In this round I calculated maximum atomic spin moment, density of states near the Fermi level and Fermi velocity for 11 crystals that contain manganese using GPAW 26.7.0 with r2SCAN, and I list the values here. Before these calculations, the structures had been relaxed with PBEsol. I list the mean atomic mass for reference. It comes from the chemical formula, not from the calculations.

```
crystal      structure  max. spin moment of an atom (μB)  DOS within 0.2 eV of the Fermi level (states/eV per atom)  mean Fermi velocity (×10⁵ m/s)  mean atomic mass (u)
MnGaCo2        Heusler                             2.864                                                        0.6                            2.44                  60.6
MnCoNi2           P3m1                             2.902                                                        0.8                            3.04                  57.8
MnNi2Sb        Heusler                             3.732                                                        0.5                            5.02                  73.5
MnGaNi2        Heusler                             3.597                                                        0.7                            4.28                  60.5
Mn2FeSb          F-43m                             2.835                                                        0.9                            2.97                  71.9
MnNiSb    half-Heusler                             3.782                                                        0.2                            8.38                  78.5
VMnBiAs           P3m1                             3.325                                                        0.6                            3.04                  97.4
MnZnTe2           R-3m                             4.000                                                        0.4                            5.38                  93.9
MnO          rock salt                             4.380                                                        0.2                            2.98                  35.5
MnCoNiGe         F-43m                             3.536                                                        0.4                            4.90                  61.3
LaMnGa2         P4/mmm                             3.599                                                        0.5                            4.30                  83.3
```

On the whole, a lower density of states near the Fermi level is mostly found in the crystals whose maximum atomic spin moment is larger. The trend fails for MnNi2Sb and MnCoNiGe. MnNi2Sb leads in maximum atomic spin moment, 3.732 μB to 3.536 μB, and yet its density of states near the Fermi level of 0.5 states/eV per atom is higher than the 0.4 states/eV per atom of MnCoNiGe. MnO comes out with the largest maximum atomic spin moment in the table, 4.380 μB, while the smallest maximum atomic spin moment, 2.835 μB, belongs to Mn2FeSb.